### Worked example: maximum atomic spin moment and lattice parameter a of crystals of space group P4mm

Below you will find 15 crystals of space group P4mm, together with their maximum atomic spin moment and lattice parameter a. These numbers were calculated using the unnamed code and PBE. The mean atomic mass is fixed by the formula alone, so it does not depend on the calculations.

<table>
<tr><th>crystal</th><th>mean atomic mass (u)</th><th>max. spin moment of an atom (μB)</th><th>a (Å)</th></tr>
<tr><td>Mn2Pt3Ir3B2</td><td>129</td><td>4.3</td><td>4.151</td></tr>
<tr><td>Hf2Co3Pt3B2</td><td>114</td><td>0.2</td><td>3.823</td></tr>
<tr><td>KTi2TaO6</td><td>41</td><td>0.9</td><td>3.815</td></tr>
<tr><td>Mn3Co3Pt2</td><td>91</td><td>3.5</td><td>3.790</td></tr>
<tr><td>MnFeCo2Ni2Pt2</td><td>92</td><td>3.3</td><td>3.770</td></tr>
<tr><td>Sc2V2SiGe</td><td>49</td><td>0.2</td><td>3.757</td></tr>
<tr><td>Fe2Co2Ni3Pt</td><td>75</td><td>2.9</td><td>3.629</td></tr>
<tr><td>ScTaMnCo</td><td>85</td><td>0.4</td><td>3.092</td></tr>
<tr><td>NbCr2RuC2</td><td>54</td><td>0.4</td><td>3.088</td></tr>
<tr><td>TiFe2Pd</td><td>66</td><td>2.9</td><td>3.063</td></tr>
<tr><td>Fe6Co6NiPt</td><td>67</td><td>2.8</td><td>2.853</td></tr>
<tr><td>TiPdPt2</td><td>136</td><td>0.3</td><td>2.812</td></tr>
<tr><td>Co3NiPtSi5</td><td>57</td><td>0.6</td><td>2.805</td></tr>
<tr><td>Co2PdPt</td><td>105</td><td>2.0</td><td>2.679</td></tr>
<tr><td>Co2CuPd</td><td>72</td><td>1.8</td><td>2.650</td></tr>
</table>

The mean maximum atomic spin moment is 3.0 μB for the 4 crystals that contain iron, and 1.3 μB for those that do not. Knowing the maximum atomic spin moment of a crystal in this table tells us little about its mean atomic mass.